The table lists volume per atom and shear modulus for 11 crystals of two elements, all computed with MACE-MPA-0 in MACE 0.3.16.

| crystal | structure | volume per atom (Å³) | shear modulus (GPa) |
|---|---|---|---|
| Fe3Pd5 | Pmm2 | 14.422 | 54.93 |
| Co2Ir | I4/mmm | 12.323 | 137.08 |
| CuAg | P2_1/m | 15.120 | 30.22 |
| LaTe | rock salt | 34.095 | 23.75 |
| CoTc | C2/m | 12.500 | 108.10 |
| ThAl2 | P6/mmm | 23.277 | 60.12 |
| Ac3La | Cu3Au type | 43.266 | 19.07 |
| NbIr | P4/mmm | 16.218 | 104.01 |
| TiMo | CsCl type | 15.868 | 11.38 |
| Ta3Te4 | P6_3/m | 25.827 | 33.79 |
| TiFe | CsCl type | 12.907 | 102.50 |

Co2Ir has the highest shear modulus (137.08 GPa), TiMo the lowest (11.38 GPa). Where the shear modulus is higher, the volume per atom is mostly smaller. An exception: ThAl2 has a higher shear modulus than CuAg (60.12 GPa, 30.22 GPa), and still its volume per atom is larger (23.277 Å³, 15.120 Å³).